Single layers compared by ionisation energy and minimum direct gap

Here are 11 single layers with their ionisation energy and minimum direct gap. The values come from r2SCAN+rVV10 calculations run in VASP 6.6.1. The atomic positions and cells were relaxed with PBEsol first, and the calculations here were run on those structures.

| crystal | ionisation energy (eV) | minimum direct gap (eV) |
|---|---|---|
| GaS | 6.578 | 3.3 |
| CdI2 | 6.599 | 3.2 |
| HgGeCl6 | 7.810 | 3.0 |
| GaSe | 6.141 | 2.7 |
| GaTe | 5.563 | 2.4 |
| InTe | 5.230 | 2.0 |
| BiSbS3 | 6.056 | 1.5 |
| BiSbSe3 | 5.735 | 1.3 |
| Sb2Se3 | 5.563 | 1.0 |
| In2Se3 | 6.542 | 1.0 |
| GeTe | 4.052 | 0.8 |

At the top end for minimum direct gap is GaS with 3.3 eV. At the bottom is GeTe with 0.8 eV. Going up in minimum direct gap, the ionisation energy mostly goes up as well: a larger minimum direct gap tends to come with a higher ionisation energy. It doesn't hold for GaTe and In2Se3. With 2.4 eV against 1.0 eV, GaTe has the larger minimum direct gap of the two, yet its ionisation energy (5.563 eV) is lower than that of In2Se3 (6.542 eV). For the 3 crystals that contain gallium, the mean minimum direct gap is 2.8 eV. For all the others it is 1.7 eV.